### Table of mean nearest-neighbour distance, formation energy and band gap, crystals that contain sodium

Calculated values of mean nearest-neighbour distance, formation energy and band gap follow for 8 crystals that contain sodium. Method: PBE+D3. Program: SIESTA.

| crystal | structure | mean nearest-neighbour distance (Å) | formation energy (eV/atom) | band gap (eV) |
|---|---|---|---|---|
| Na2Ag2TeSe | P4mm | 2.9090 | -0.5989 | 0.3 |
| KNaLi2I2Cl2 | R3m | 2.8962 | -1.7985 | 3.5 |
| NaAgBrCl | R3m | 2.8351 | -1.2423 | 2.5 |
| NaLiICl | R3m | 2.8350 | -1.7603 | 3.5 |
| Na3AsS4 | P-42_1c | 2.4788 | -0.9292 | 1.2 |
| RbNaO2 | Pmmn | 2.0815 | -1.1736 | 1.8 |
| RbNaH2O2 | Pm | 1.4966 | -1.3954 | 2.6 |
| KNaH2O2 | Pm | 1.4680 | -1.4227 | 2.9 |

In most cases, a larger band gap goes with a lower formation energy. Na2Ag2TeSe has the highest formation energy in the table, at -0.5989 eV/atom. KNaLi2I2Cl2 has the lowest, at -1.7985 eV/atom.